Density, maximum zone-centre phonon frequency without LO shift and mean nearest-neighbour distance of crystals of space group Pm-3m that contain nitrogen from calculation

Using SIESTA with AM05, we calculated the density, maximum zone-centre phonon frequency without LO shift and mean nearest-neighbour distance of 6 crystals of space group Pm-3m that contain nitrogen, and the results are collected in the table. Only the formula is needed for the mean atomic mass, so it is not a result of the calculations.

```json
[
  {"crystal": "La3InN", "mean atomic mass (u)": 109, "density (g/cm³)": 6.83, "max. phonon at Γ, no LO shift (cm⁻¹)": 313.5, "mean nearest-neighbour distance (Å)": 2.7616},
  {"crystal": "Y3InN", "mean atomic mass (u)": 79, "density (g/cm³)": 6.03, "max. phonon at Γ, no LO shift (cm⁻¹)": 413.6, "mean nearest-neighbour distance (Å)": 2.5853},
  {"crystal": "GaCd3N", "mean atomic mass (u)": 84, "density (g/cm³)": 7.35, "max. phonon at Γ, no LO shift (cm⁻¹)": 377.6, "mean nearest-neighbour distance (Å)": 2.4713},
  {"crystal": "Sc3InN", "mean atomic mass (u)": 53, "density (g/cm³)": 5.03, "max. phonon at Γ, no LO shift (cm⁻¹)": 484.8, "mean nearest-neighbour distance (Å)": 2.3998},
  {"crystal": "Zn3GaN", "mean atomic mass (u)": 56, "density (g/cm³)": 6.67, "max. phonon at Γ, no LO shift (cm⁻¹)": 457.6, "mean nearest-neighbour distance (Å)": 2.2280},
  {"crystal": "GaCu3N", "mean atomic mass (u)": 55, "density (g/cm³)": 7.52, "max. phonon at Γ, no LO shift (cm⁻¹)": 530.6, "mean nearest-neighbour distance (Å)": 2.1268}
]
```

Among all entries, La3InN shows the largest mean nearest-neighbour distance (2.7616 Å) and GaCu3N the smallest (2.1268 Å). In general, a larger mean nearest-neighbour distance goes with a lower maximum zone-centre phonon frequency without LO shift in this table. For Y3InN (mean nearest-neighbour distance 2.5853 Å, maximum zone-centre phonon frequency without LO shift 413.6 cm⁻¹) and GaCd3N (mean nearest-neighbour distance 2.4713 Å, maximum zone-centre phonon frequency without LO shift 377.6 cm⁻¹), the tendency fails: the larger mean nearest-neighbour distance belongs to Y3InN, yet its maximum zone-centre phonon frequency without LO shift is higher. For Sc3InN 2.3998 Å, Y3InN 2.5853 Å, La3InN 2.7616 Å, where one element moves down its group, the mean nearest-neighbour distance goes up at every step.